### Calculated outward shift of the neighbours and maximum shift of a host atom for carbon vacancies in crystals that contain carbon

For 16 carbon vacancies in crystals that contain carbon, the outward shift of the neighbours and maximum shift of a host atom were calculated with PBEsol using VASP, and the results are collected in the table.

| crystal | crystal structure | defect | mean outward shift of neighbours (Å) | max. shift of a host atom (Å) |
|---|---|---|---|---|
| Re2C | P6_3/mmc | C vacancy, cell of 23 atoms | -0.01 | 0.028 |
| Zr2Hf2CN3 | R-3m | C vacancy, cell of 31 atoms | 0.06 | 0.064 |
| TiSiC2 | P3m1 | C vacancy (next to 4 Ti), +2% biaxial strain in the (0001) plane, cell of 31 atoms | -0.06 | 0.068 |
| Ti2CN | P-3m1 | C vacancy (site 2 of 2), cell of 47 atoms | 0.07 | 0.071 |
| Zr2Hf2C3N | R-3m | C vacancy (next to 3 Hf and 3 Zr), cell of 31 atoms | 0.06 | 0.077 |
| ZrHf7C4N4 | Fmm2 | C vacancy (site 1 of 2), cell of 31 atoms | 0.08 | 0.088 |
| Mg3TeC | Pm-3m | C vacancy, cell of 34 atoms | 0.06 | 0.095 |
| ScAl3C3 | P6_3/mmc | C vacancy (5-fold site), cell of 41 atoms | 0.00 | 0.106 |
| Ti2Ta2C3 | R3m | C vacancy (site 3 of 3), cell of 27 atoms | 0.02 | 0.114 |
| Al8BC5 | R-3m | C vacancy (site 3 of 3), cell of 41 atoms | 0.13 | 0.129 |
| TaC | P6_3mc | C vacancy (site 1 of 2), cell of 31 atoms | -0.16 | 0.234 |
| NbSiC2 | R3m | C vacancy (next to 1 Nb and 3 Si), cell of 27 atoms | -0.08 | 0.334 |
| Si4GeSnC4 | R3m | C vacancy (site 2 of 4), cell of 29 atoms | -0.04 | 0.446 |
| KLaC4 | C2 | C vacancy (5-fold site), cell of 23 atoms | -0.30 | 0.558 |
| Si2GeC | Cmm2 | C vacancy (site 2 of 2), cell of 31 atoms | 0.09 | 0.591 |
| RuC2 | Pmmn | C vacancy, cell of 23 atoms | 0.05 | 1.024 |

The outward shift of the neighbours did not follow the maximum shift of a host atom in any clear way across these crystals. In this set, the outward shift of the neighbours was largest for the C vacancy in Al8BC5, with 0.13 Å, and smallest for the C vacancy in KLaC4, with -0.30 Å.